## Mean nearest-neighbour distance and density of crystals that contain tantalum

The table holds mean nearest-neighbour distance and density for 15 crystals that contain tantalum. The values come from MACE-MPA-0 calculations run in MACE. No calculation lies behind the mean atomic mass. The formula fixes it.

| crystal | structure | mean atomic mass (u) | mean nearest-neighbour distance (Å) | density (g/cm³) |
|---|---|---|---|---|
| TaW | P4/nmm | 182 | 2.79 | 17.724 |
| Ta3Nb | Fm-3m | 159 | 2.87 | 14.451 |
| Ta2N | P-31m | 125 | 2.16 | 15.341 |
| TiTa | P4/mmm | 114 | 2.79 | 10.685 |
| ScTaPb2Se6 | Fm-3m | 111 | 2.75 | 6.895 |
| TaGaAs | C2 | 109 | 2.64 | 11.262 |
| Ta3W2C5 | Immm | 97 | 2.21 | 14.775 |
| Hf2Ta3C5 | Cm | 96 | 2.25 | 12.966 |
| Ta2NbCN2 | Pm | 82 | 2.09 | 11.725 |
| CaTa3Pb2O9 | P4/mmm | 76 | 2.17 | 9.414 |
| HfTaNb2C4 | P4/mmm | 74 | 2.26 | 10.601 |
| TaNb2C3 | Cm | 67 | 2.27 | 9.486 |
| La3TaO7 | Cmcm | 65 | 2.17 | 7.032 |
| TaNb3N4 | Pmmm | 64 | 2.18 | 9.616 |
| TiTaAl3Co | Amm2 | 61 | 2.68 | 6.779 |

The highest density in the table belongs to TaW (17.724 g/cm³), the lowest to TiTaAl3Co (6.779 g/cm³). Density and mean atomic mass tend to rise together in this table.

HfTaNb2C4 goes against this: its density is higher than that of ScTaPb2Se6 (10.601 g/cm³ against 6.895 g/cm³), yet its mean atomic mass is lower (74 u against 111 u). Why is ScTaPb2Se6 less dense than HfTaNb2C4 despite heavier atoms? Its volume per atom is larger (26.83 Å³ against 11.62 Å³), and this accounts for the difference. Likewise, Ta3W2C5 and TiTa do not follow the trend. Of the two, Ta3W2C5 has the higher density (14.775 g/cm³ against 10.685 g/cm³), while its mean atomic mass, 97 u, is lower than the 114 u of TiTa. Density is mean atomic mass over volume per atom. For TiTa the heavier atoms are outweighed by the larger volume per atom (17.78 Å³ against 10.91 Å³), so TiTa is less dense than Ta3W2C5. ScTaPb2Se6 (density 6.895 g/cm³) and TiTaAl3Co (density 6.779 g/cm³) are close in density but differ clearly in mean atomic mass, 111 u against 61 u.